**Films that contain titanium: electron affinity, band gap and ionisation energy**

Here we give calculated electron affinity, band gap and ionisation energy for 8 films that contain titanium. All values come from WC runs in GPAW. All crystal structures used here come from an earlier relaxation with r2SCAN.

```
crystal,crystal structure,film,electron affinity (eV),band gap (eV),ionisation energy (eV)
TiRuTe(110),half-Heusler,10.7 Å,3.83,0.26,4.085
TiSnS4(110),Imma,7.5 Å,5.55,0.62,6.172
TiGeO4(010),Cmmm,13.0 Å,6.43,1.31,7.747
TiWO5(100),Pmn2_1,5.7 Å,5.47,1.51,6.975
TiO2(001),Pnma,4.5 Å,4.22,2.06,6.282
ZrTiO4(001),C2/m,21.7 Å,3.83,2.41,6.237
Sr2TiSnO6(100),I4/m,11.2 Å,3.67,2.67,6.340
TiSiO4(010),Pmc2_1,15.3 Å,3.38,3.12,6.507
```

On the whole, entries whose band gap is larger show a smaller electron affinity. TiWO5(100) runs against this trend: its band gap is larger than that of TiRuTe(110) (1.51 eV against 0.26 eV), yet its electron affinity, at 5.47 eV, is larger than the 3.83 eV of TiRuTe(110). The largest electron affinity in the table belongs to TiGeO4(010) (6.43 eV), the smallest to TiSiO4(010) (3.38 eV).